## Computed distance to the site's neighbours and change in volume per atom of tellurium-doped crystals

Here is a table of 11 tellurium-doped crystals with their distance to the site's neighbours and change in volume per atom, all calculated with MACE-MPA-0 in MACE.

```
crystal   crystal structure                                                                defect  mean distance to neighbours (Å)  change in volume (%)
BAs                wurtzite                                            Te-doped, cell of 36 atoms                             2.24                 1.538
OsSb2                  Pnnm                                            Te-doped, cell of 24 atoms                             2.91                 0.031
Si                  diamond                                            Te-doped, cell of 54 atoms                             2.64                 0.908
Cs2BrCl              P4/mmm   Te-doped, +1.2% biaxial strain in the (001) plane, cell of 32 atoms                             4.02                 1.478
LiBr                 I4/mmm     Te-doped, +2% biaxial strain in the (001) plane, cell of 32 atoms                             2.88                 1.754
AlInAs2               P-4m2                                            Te-doped, cell of 32 atoms                             2.81                 0.983
AlP               NiAs type  Te-doped, −0.5% biaxial strain in the (0001) plane, cell of 72 atoms                             2.74                 0.597
PdSe2                  Pa-3                                            Te-doped, cell of 24 atoms                             2.66                 1.535
NiAsSe                P2_13                                            Te-doped, cell of 24 atoms                             2.54                 1.758
AlGa2As3               P3m1                                            Te-doped, cell of 24 atoms                             2.70                 1.659
KNaCl2               P4/mmm                                            Te-doped, cell of 32 atoms                             3.11                 3.119
```

I could not see any consistent connection between the distances to the site's neighbours and the changes in volume per atom in this set. At the top end of the change in volume per atom column sits Te-doped KNaCl2 with 3.119 %. At the bottom end sits Te-doped OsSb2 with 0.031 %.